Results for crystals that contain aluminium: heat capacity at 300 K and basal-plane Drude plasma energy

Using VASP 6.6.1 at the PBEsol level, the heat capacity at 300 K and basal-plane Drude plasma energy were computed for 8 crystals that contain aluminium, and the table below reports them.

```
crystal           isobaric heat capacity at 300 K (J/(K·mol of atoms))  basal-plane Drude plasma energy (eV)
Al3Cu (P4/mmm)                                                    23.8                                  10.0
AlAg (P4/mmm)                                                     25.1                                   8.4
Al3CoNiRu (P4mm)                                                  22.5                                   4.4
Al2AsP (R-3m)                                                     23.7                                   5.6
Al2NiRu (P4/mmm)                                                  22.6                                   5.3
NbAl3 (I4/mmm)                                                    22.1                                   1.6
Al3NiPtRh (P4mm)                                                  23.4                                   5.4
Al2RhIr (P4/mmm)                                                  22.7                                   4.6
```

Looking at the heat capacity at 300 K column, AlAg stands at the top with 25.1 J/(K·mol of atoms), whereas NbAl3, at 22.1 J/(K·mol of atoms), has the lowest heat capacity at 300 K of the table. In general, a higher heat capacity at 300 K goes along with a higher basal-plane Drude plasma energy in these crystals, with some exceptions. Not every pair fits the tendency. The heat capacity at 300 K of AlAg (25.1 J/(K·mol of atoms)) is higher than that of Al3Cu (23.8 J/(K·mol of atoms)), but the basal-plane Drude plasma energy of AlAg, 8.4 eV, is lower than the 10.0 eV found for Al3Cu. The comparison of Al3Cu with Al2AsP shows that nearly equal heat capacity at 300 K (23.8 J/(K·mol of atoms) against 23.7 J/(K·mol of atoms)) can come with a clearly different basal-plane Drude plasma energy (10.0 eV against 5.6 eV).